We compute the minimum direct gaps of 9 crystals of space group Imm2 that contain arsenic with PBEsol, using GPAW 26.7.0, and collect the results in the table below. All calculations use structures that we first relax with r2SCAN. Unlike the other columns, the mean atomic mass is not a calculated result. It follows from the formula alone.

| crystal | mean atomic mass (u) | minimum direct gap (eV) |
|---|---|---|
| AlIn2As3 | 80.2 | 0.3 |
| Ga3SbAsP | 72.8 | 0.3 |
| Al2InSbAs2 | 73.4 | 0.4 |
| Ga2InAs2P | 72.5 | 0.5 |
| Al2GaSb2As | 73.7 | 0.5 |
| B3SbAsP | 43.3 | 0.6 |
| Al3SbAsP | 51.4 | 1.1 |
| B3SbAs2 | 50.7 | 1.4 |
| Al2GaAsP2 | 43.4 | 1.6 |

Along the series B3SbAsP 0.6 eV, Al3SbAsP 1.1 eV, Ga3SbAsP 0.3 eV, only one element changes, moving down a group, but the minimum direct gap neither rises nor falls throughout. A larger minimum direct gap mostly goes with a lower mean atomic mass in this set.

Compared with Ga3SbAsP, Al2GaSb2As has a larger minimum direct gap (0.5 eV against 0.3 eV), yet a higher mean atomic mass (73.7 u against 72.8 u), contrary to the trend. Averaged over the 3 crystals that contain indium, the minimum direct gap is 0.4 eV. The other crystals give a mean of 0.9 eV.